Calculations with LDA in CP2K gave the formation energy, density and band gap of 16 crystals of space group Pm, which are listed in the table.

```json
[
  {"crystal": "SiGe2Sn", "formation energy (eV/atom)": 0.073, "density (g/cm³)": 5.1, "band gap (eV)": 0.00},
  {"crystal": "NiAg2Sn", "formation energy (eV/atom)": 0.071, "density (g/cm³)": 10.3, "band gap (eV)": 0.00},
  {"crystal": "InCuAgSn", "formation energy (eV/atom)": 0.044, "density (g/cm³)": 8.9, "band gap (eV)": 0.00},
  {"crystal": "SbAs3", "formation energy (eV/atom)": 0.030, "density (g/cm³)": 6.3, "band gap (eV)": 0.00},
  {"crystal": "Sb2P2Te3Se3", "formation energy (eV/atom)": 0.019, "density (g/cm³)": 5.8, "band gap (eV)": 0.00},
  {"crystal": "AlGa4In3Sb8", "formation energy (eV/atom)": -0.112, "density (g/cm³)": 5.6, "band gap (eV)": 0.00},
  {"crystal": "AlGaIn2Sb4", "formation energy (eV/atom)": -0.116, "density (g/cm³)": 5.5, "band gap (eV)": 0.00},
  {"crystal": "CdCoSb2S2", "formation energy (eV/atom)": -0.276, "density (g/cm³)": 6.6, "band gap (eV)": 0.00},
  {"crystal": "GaAlAs2", "formation energy (eV/atom)": -0.404, "density (g/cm³)": 4.6, "band gap (eV)": 0.93},
  {"crystal": "Sc3AlGa4As8", "formation energy (eV/atom)": -0.478, "density (g/cm³)": 4.5, "band gap (eV)": 0.78},
  {"crystal": "MgZn2CdTe4", "formation energy (eV/atom)": -0.482, "density (g/cm³)": 5.3, "band gap (eV)": 1.03},
  {"crystal": "AlGa2InPN3", "formation energy (eV/atom)": -0.536, "density (g/cm³)": 5.3, "band gap (eV)": 0.00},
  {"crystal": "AlGaIn2N4", "formation energy (eV/atom)": -0.651, "density (g/cm³)": 6.1, "band gap (eV)": 0.75},
  {"crystal": "Y2GaAsN4", "formation energy (eV/atom)": -0.978, "density (g/cm³)": 5.3, "band gap (eV)": 0.68},
  {"crystal": "ZrSi3Ge2N8", "formation energy (eV/atom)": -1.105, "density (g/cm³)": 4.3, "band gap (eV)": 2.49},
  {"crystal": "Zn3Al2Si3N8", "formation energy (eV/atom)": -1.193, "density (g/cm³)": 4.6, "band gap (eV)": 2.29}
]
```

The density ranged from 4.3 g/cm³ for ZrSi3Ge2N8 to 10.3 g/cm³ for NiAg2Sn. In most pairs of crystals, the one with the larger band gap had the lower density.

An example that did not follow was AlGaIn2N4 against SiGe2Sn. The band gap was 0.75 eV for AlGaIn2N4 and 0.00 eV for SiGe2Sn, yet the density of AlGaIn2N4 (6.1 g/cm³) was higher than that of SiGe2Sn (5.1 g/cm³). The 3 crystals that contain tin had a mean density of 8.1 g/cm³, the others one of 5.4 g/cm³.